The table contains 8 point defects in crystals that contain tellurium together with their distance to the site's neighbours and maximum gap near the Fermi level, which were calculated with WC in SIESTA 5.4.2.

\begin{tabular}{lrrrr}
\hline
crystal & crystal structure & defect & mean distance to neighbours (Å) & max. gap near the Fermi level (eV) \\
\hline
Zn5TeSe2S2 & I-4m2 & 10\% Al & 2.3391 & 1.2 \\
Na6MnTe4 & P6\_3mc & 12.5\% Sb & 2.6359 & 0.9 \\
Ga2TeSe & – & 25\% Sb, sheet & 2.7011 & 0.9 \\
Bi2Sb2Te3S3 & – & Ti-doped, sheet, cell of 20 atoms & 2.7409 & 0.8 \\
ScTeI & – & 25\% Sb, sheet & 2.8783 & 0.6 \\
KLiTe & P4/nmm & 25\% Co, +1.5\% biaxial strain in the (001) plane & 2.7262 & 0.5 \\
CdTe & wurtzite & 25\% Al & 2.7409 & 0.3 \\
Cd5Te4S & R3m & I-doped, cell of 30 atoms & 3.0305 & 0.3 \\
\hline
\end{tabular}

I found that a larger maximum gap near the Fermi level usually went together with a smaller distance to the site's neighbours. This did not hold for Ti-doped Bi2Sb2Te3S3 and KLiTe with 25% Co. The maximum gap near the Fermi level of Ti-doped Bi2Sb2Te3S3 was larger, 0.8 eV against 0.5 eV, yet its distance to the site's neighbours was larger, 2.7409 Å against 2.7262 Å.